The following table holds calculated values. It gives the net spin moments per atom for 12 crystals that contain manganese. The calculations used PBE in Quantum ESPRESSO 7.5. Before these calculations, the structures were relaxed with another method. That method was PBEsol. The mean atomic mass is fixed by the composition. It was not calculated. The calculations do not settle whether all of these crystals can be made. Some of them are purely hypothetical.

| crystal | mean atomic mass (u) | net moment per atom (μB) |
|---|---|---|
| MnCrNi2As2 (Pmm2) | 62.4 | 0.764 |
| TaMnFe4 (P6_3mc) | 76.5 | 1.357 |
| MnAl3Ni4 (Im-3m) | 46.3 | 0.485 |
| Sr2HfMnO6 (P4/mmm) | 50.5 | 0.300 |
| SrMnCO2 (Pmmm) | 37.3 | 0.000 |
| Mn4Te3Se (Pm-3m) | 85.2 | 0.000 |
| SrMnO3 (I4/mcm) | 38.1 | 0.000 |
| TaMnFe4 (P-6m2) | 76.5 | 1.570 |
| MnFeO2 (C2/m) | 35.7 | 0.000 |
| MnSeO4 (Cmcm) | 33.0 | 0.833 |
| MnFeB2 (Pmc2_1) | 33.1 | 0.789 |
| MnFeNiO4 (Imma) | 33.4 | 0.143 |

The mean atomic mass is almost equal for MnSeO4 (33.0 u) and MnFeNiO4 (33.4 u). The net spin moment per atom is not. It is 0.833 μB for MnSeO4 and 0.143 μB for MnFeNiO4. Sorting these crystals by mean atomic mass gives no clear pattern in the net spin moment per atom.